Here are 12 films that contain strontium with their minimum direct gap, mean nearest-neighbour distance and surface energy. These values come from PBEsol calculations run in VASP.

```
crystal          crystal structure    film  minimum direct gap (eV)  mean nearest-neighbour distance (Å)  surface energy (J/m²)
BaSrBi(100)                   Imm2   5.1 Å                      0.3                               3.3916                   0.35
SrCd2SbP(11-20)               P3m1   9.0 Å                      0.5                               2.7426                   0.57
Sr2LiReO6(100)                I4/m  11.0 Å                      0.7                               1.9604                   1.14
SrHfBiSb(11-20)                R3m   4.3 Å                      0.8                               2.9334                   0.65
BaSrO2(11-20)                P-6m2   3.6 Å                      1.2                               2.4032                   0.46
SrCd2Sb2(11-20)              P-3m1   4.7 Å                      1.3                               2.9129                   0.49
SrCa4S5(11-20)                R-3m   6.1 Å                      1.4                               2.7846                   1.04
Sr2MgWO6(100)                 I4/m   8.3 Å                      1.8                               1.9851                   1.41
BaSrHfTiO6(100)                I-4   8.5 Å                      2.9                               2.0512                   1.22
SrZrO3(100)                   Pnma  11.6 Å                      3.6                               2.1108                   1.25
Sr2ZrHfO6(100)                I4/m  11.5 Å                      3.9                               2.1134                   1.25
SrCl2(010)                    Pnnm  10.0 Å                      5.1                               2.8232                   0.26
```

As a rough rule, crystals with a larger mean nearest-neighbour distance here tend to have a lower surface energy, though not in every case. For SrHfBiSb(11-20) and BaSrO2(11-20), the mean nearest-neighbour distance is 2.9334 Å and 2.4032 Å, and the surface energy is 0.65 J/m² and 0.46 J/m². Here the crystal with the larger mean nearest-neighbour distance has the higher surface energy, against the tendency.

The mean nearest-neighbour distance ranges from 1.9604 Å for Sr2LiReO6(100) up to 3.3916 Å for BaSrBi(100). With a mean nearest-neighbour distance of 2.7426 Å for SrCd2SbP(11-20) and 2.7846 Å for SrCa4S5(11-20), the two are close in that respect, yet the surface energy is quite different (0.57 J/m² versus 1.04 J/m²).